### Band gap, density and mean nearest-neighbour distance of crystals that contain oxygen

We calculate the band gap, density and mean nearest-neighbour distance of 12 crystals that contain oxygen with rev-vdW-DF2, running CP2K, and collect the results in this table. Unlike the other columns, the mean atomic mass follows from the formula rather than from the calculations.

| crystal | structure | band gap (eV) | density (g/cm³) | mean nearest-neighbour distance (Å) | mean atomic mass (u) |
|---|---|---|---|---|---|
| Ba2HfO4 | I4/mmm | 3.382 | 7.35 | 2.25 | 74 |
| NbCl3O | P-42_1m | 2.673 | 3.09 | 2.16 | 43 |
| HfPbCO | P3m1 | 0.000 | 9.27 | 2.14 | 103 |
| Sr2TiNbO6 | P4/mmm | 0.000 | 5.35 | 2.14 | 41 |
| ZrHfO4 | I-42m | 4.205 | 8.32 | 2.06 | 56 |
| Zr2HfTiO8 | C222 | 2.904 | 5.45 | 2.02 | 45 |
| TaO2 | P4_2/mnm | 0.000 | 10.08 | 2.01 | 71 |
| RuO2 | P4_2/mnm | 0.000 | 6.93 | 1.95 | 44 |
| NiO | P4/nmm | 0.000 | 5.99 | 1.90 | 37 |
| ZrGeO4 | I4_1/a | 3.725 | 5.91 | 1.86 | 38 |
| ZrSiO4 | I4_1/a | 4.141 | 5.09 | 1.75 | 31 |
| V2O5 | Cmcm | 2.066 | 2.97 | 1.70 | 26 |

The band gap hardly separates ZrHfO4 (4.205 eV) from ZrSiO4 (4.141 eV), yet their densities differ clearly, at 8.32 g/cm³ and 5.09 g/cm³. The density varies without any clear dependence on the band gap. Averaged over the 4 crystals that contain zirconium, the band gap comes to 3.744 eV. The other crystals give a mean of 1.015 eV.